Below, the minimum optical phonon frequency, Young's modulus, mean nearest-neighbour distance and maximum zone-centre phonon frequency without LO shift of 9 crystals that contain zinc are shown. These values were obtained from PET-OMat-S calculations in UPET 0.3.1.

```
crystal      structure  min. optical phonon at Γ (cm⁻¹)  Young's modulus (GPa)  mean nearest-neighbour distance (Å)  max. phonon at Γ, no LO shift (cm⁻¹)
ZrZnAl2N4           Pm                              128                  190.7                               1.9371                                 737.7
Zn3BeSeS3         P3m1                               53                   89.7                               2.3085                                 519.5
Mg2ZnHgS4           Cm                               38                   55.7                               2.4306                                 346.7
Mg2Zn5Te6S         R3m                               20                   45.7                               2.6365                                 292.7
ZnCuSeS           P3m1                               62                   58.4                               2.3263                                 283.6
Zn3Cd5Se7S         R3m                               19                   49.9                               2.5664                                 269.3
ZnGa4Ni           C2/m                               53                   65.1                               2.4703                                 234.8
Zn2Ge2Te3Se     P4/mmm                             −101                   68.9                               2.7752                                 163.9
LaZnAg           P-6m2                               96                   45.4                               2.9313                                 146.1
```

Of all entries, the mean nearest-neighbour distance of LaZnAg is largest (2.9313 Å). That of ZrZnAl2N4 is smallest (1.9371 Å). On the whole, the maximum zone-centre phonon frequency without LO shift is lower in crystals whose mean nearest-neighbour distance is larger. The trend is not without exceptions. One exception is Mg2Zn5Te6S compared with ZnGa4Ni: Mg2Zn5Te6S has the larger mean nearest-neighbour distance of the two (2.6365 Å against 2.4703 Å), yet its maximum zone-centre phonon frequency without LO shift is higher (292.7 cm⁻¹ against 234.8 cm⁻¹). In the table, imaginary phonon frequencies are given as negative numbers. A negative entry indicates that the structure is not stable in this form. These results do not establish that all of the crystals can be made. Some exist only on paper.